## A table of films with (010) faces with surface energy and mean nearest-neighbour distance

The surface energy and mean nearest-neighbour distance below are computed values. We got them with rigid-ion Morse in LAMMPS 22 Jul 2025, for 12 films with (010) faces.

| crystal | crystal structure | film | surface energy (J/m²) | mean nearest-neighbour distance (Å) |
|---|---|---|---|---|
| MgZn2O3(010) | Imm2 | 4.8 Å | 1.3 | 1.9132 |
| Mg3ZnO4(010) | C2/m | 7.6 Å | 2.0 | 2.0449 |
| SrCa3O4(010) | C2/m | 6.9 Å | 1.3 | 2.3557 |
| SiGeO4(010) | P2_1/c | 10.9 Å | 1.9 | 1.7280 |
| CaAl2O4(010) | P2_1/m | 7.5 Å | 1.6 | 1.9140 |
| Mg5ZnO6(010) | Cmmm | 19.0 Å | 1.1 | 2.1053 |
| Mg2SnO4(010) | Pbam | 4.9 Å | 1.2 | 1.9206 |
| TiGeO4(010) | Cmmm | 9.8 Å | 1.8 | 1.8679 |
| Sc2TiSiO7(010) | Cm | 13.0 Å | 1.5 | 1.7537 |
| SnO2(010) | Pbca | 4.8 Å | 2.2 | 1.9352 |
| Ca2SnO4(010) | Pbam | 4.8 Å | 1.5 | 2.0994 |
| ZrTiO4(010) | P2_12_12 | 7.7 Å | 1.9 | 1.9264 |

For the surface energy, the two ends are SnO2(010) at 2.2 J/m² and Mg5ZnO6(010) at 1.1 J/m². Sort by the mean nearest-neighbour distance and look at the surface energy. It jumps around. No clear relation. There are 4 crystals here that contain magnesium. On average their surface energy is 1.4 J/m², against 1.7 J/m² for the remaining ones. Compare Mg2SnO4(010) and ZrTiO4(010). The mean nearest-neighbour distance is almost the same, 1.9206 Å and 1.9264 Å. The surface energy isn't: 1.2 J/m² against 1.9 J/m².